Point defects in crystals that contain cerium, maximum atomic spin moment and outward shift of the neighbours

For 11 point defects in crystals that contain cerium I calculated the maximum atomic spin moment and outward shift of the neighbours with PBEsol, running the calculations in VASP. The table lists the results.

```
crystal     crystal structure                                                    defect  max. spin moment of an atom (μB)  mean outward shift of neighbours (Å)
BaNaCeAsO6              F-43m                       Ce-on-Ba antisite, cell of 40 atoms                             0.822                                  -0.1
CeY2H9                  P-3m1  H vacancy (next to 1 Ce, 10 H and 3 Y), cell of 35 atoms                             0.821                                  -0.2
LaCeH4                   R-3m                       Ce-on-La antisite, cell of 24 atoms                             0.744                                  -0.1
CeNiAs               P6_3/mmc                              Ni vacancy, cell of 23 atoms                             0.651                                   0.0
CeB6                    Pm-3m                              Ce vacancy, cell of 27 atoms                             0.640                                   0.0
LaCeO3                   P3m1                              La vacancy, cell of 29 atoms                             0.508                                   0.4
LaCeSb2Te2               P4mm                       La-on-Ce antisite, cell of 24 atoms                             0.449                                   0.0
CeAl2             cubic Laves                       Al-on-Ce antisite, cell of 24 atoms                             0.429                                   0.0
CeO2                 fluorite                              Ce vacancy, cell of 23 atoms                             0.355                                   0.1
CeCoSi                 P4/nmm                       Co-on-Si antisite, cell of 24 atoms                             0.332                                   0.0
Li8CeO6                   R-3                Li vacancy (3-fold site), cell of 29 atoms                             0.108                                   0.2
```

I see a tendency for crystals with a larger outward shift of the neighbours to have a smaller maximum atomic spin moment, with some exceptions. This does not hold for the La vacancy in LaCeO3 and the Co-on-Si antisite in CeCoSi: the La vacancy in LaCeO3 has the larger outward shift of the neighbours of the two, 0.4 Å against 0.0 Å, and still the larger maximum atomic spin moment, 0.508 μB against 0.332 μB. Of all the crystals here, the Ce-on-Ba antisite in BaNaCeAsO6 has the largest maximum atomic spin moment (0.822 μB) and the Li vacancy in Li8CeO6 the smallest maximum atomic spin moment (0.108 μB).